Table: change in volume per atom and distance to the site's neighbours of point defects in crystals that contain palladium

Runs in UPET with PET-OMat-S gave the change in volume per atom and distance to the site's neighbours of the 10 point defects in crystals that contain palladium listed in the table.

| crystal | crystal structure | defect | change in volume (%) | mean distance to neighbours (Å) |
|---|---|---|---|---|
| Pd2SiGe | Pmn2_1 | 25% In | 2.16 | 2.8053 |
| SrPd2As2 | I4/mmm | 10% Ag | 0.93 | 2.6828 |
| PdIrGe | P4/nmm | Au-doped, cell of 24 atoms | 1.00 | 2.4216 |
| PdPt3Si4 | Pm | Ge-doped, cell of 32 atoms | 0.67 | 2.6760 |
| Al2Pd | antifluorite | 25% Pt | 0.00 | 2.5664 |
| PdPt3Si3Ge | Pm | 8.33% Ga | 0.43 | 2.7055 |
| Mg2Pd3Si | R-3m | Al-doped, cell of 24 atoms | 0.93 | 2.5147 |
| NdPd2Si2 | I4/mmm | 25% Zn, +1.6% biaxial strain in the (001) plane | 1.09 | 2.5386 |
| Co2Pd | I4/mmm | 20% Ni | −2.58 | 2.5951 |
| TiPdSi2 | Pmn2_1 | Ge-doped, cell of 32 atoms | 0.73 | 2.7278 |

No clear tendency linked the distance to the site's neighbours to the change in volume per atom among these crystals. Of the crystals in the table, Pd2SiGe with 25% In had the largest distance to the site's neighbours (2.8053 Å) and Au-doped PdIrGe the smallest distance to the site's neighbours (2.4216 Å).